Results for elemental crystals: c-axis phonon-limited resistivity at 300 K and basal-plane Drude plasma energy

Calculations with PBEsol in the unnamed code give the c-axis phonon-limited resistivity at 300 K and basal-plane Drude plasma energy of 10 elemental crystals. The table collects the results.

\begin{tabular}{lrr}
\hline
crystal & c-axis phonon-limited resistivity at 300 K (μΩ cm) & basal-plane Drude plasma energy (eV) \\
\hline
Cu (R-3m) & 1.8 & 8.694 \\
Al (hcp) & 2.4 & 12.520 \\
Rh (hcp) & 6.1 & 7.927 \\
Ru (R-3m) & 18.5 & 8.510 \\
Pt (R-3m) & 20.7 & 7.861 \\
Ba (bcc) & 30.3 & 3.031 \\
Pt (P6\_3/mmc) & 30.9 & 7.691 \\
Hf (P6/mmm) & 35.0 & 4.175 \\
Ti (P6/mmm) & 50.2 & 3.281 \\
Y (R-3m) & 52.4 & 3.397 \\
\hline
\end{tabular}

An inverse trend is visible. Crystals with a higher c-axis phonon-limited resistivity at 300 K mostly show a lower basal-plane Drude plasma energy. Hf is an exception. Its c-axis phonon-limited resistivity at 300 K is higher than that of Ba (35.0 μΩ cm against 30.3 μΩ cm). Yet its basal-plane Drude plasma energy, 4.175 eV, is higher than that of Ba, 3.031 eV. Take Ba, with a c-axis phonon-limited resistivity at 300 K of 30.3 μΩ cm, and Pt (P6_3/mmc), with 30.9 μΩ cm. The two are close. The basal-plane Drude plasma energy, at 3.031 eV and 7.691 eV, is not. The c-axis phonon-limited resistivity at 300 K spans a range from 1.8 μΩ cm for Cu to 52.4 μΩ cm for Y.